### Calculated c-axis thermal expansion coefficient at 300 K, maximum zone-centre phonon frequency without LO shift and entropy at 298 K of crystals of space group P-3m1

This page gives calculated c-axis thermal expansion coefficient at 300 K, maximum zone-centre phonon frequency without LO shift and entropy at 298 K for 11 crystals of space group P-3m1. The calculations were done in VASP at the PBEsol level.

| crystal | c-axis thermal expansion coefficient at 300 K (×10⁻⁶/K) | max. phonon at Γ, no LO shift (cm⁻¹) | entropy at 298 K (J/(K·mol of atoms)) |
|---|---|---|---|
| Al2GaN3 | 8 | 762.2 | 13.37 |
| GaIn2N3 | 12 | 561.6 | 23.67 |
| Y2O3 | 14 | 504.5 | 21.02 |
| Al3Cu2 | 11 | 355.5 | 28.27 |
| Mg2SnS3 | 25 | 344.4 | 31.57 |
| CaCd2P2 | 20 | 253.8 | 34.48 |
| MgPb2SeS2 | 23 | 245.8 | 41.09 |
| CaMg2Sb2 | 18 | 244.2 | 35.88 |
| CaCd2As2 | 20 | 185.6 | 40.05 |
| CdPb2Se3 | 23 | 152.7 | 48.82 |
| Sn3TeSe2 | 19 | 151.6 | 48.39 |

In terms of maximum zone-centre phonon frequency without LO shift, Sn3TeSe2 sits at the low end with 151.6 cm⁻¹ and Al2GaN3 at the high end with 762.2 cm⁻¹. There is a rough trend that the entropy at 298 K is lower where the maximum zone-centre phonon frequency without LO shift is higher. GaIn2N3 and Y2O3 do not follow this. The maximum zone-centre phonon frequency without LO shift of GaIn2N3 is higher (561.6 cm⁻¹ versus 504.5 cm⁻¹), but its entropy at 298 K of 23.67 J/(K·mol of atoms) is higher than the 21.02 J/(K·mol of atoms) of Y2O3. Crystals that contain selenium (3 of them) have a mean maximum zone-centre phonon frequency without LO shift of 183.4 cm⁻¹, compared with 401.5 cm⁻¹ for the others.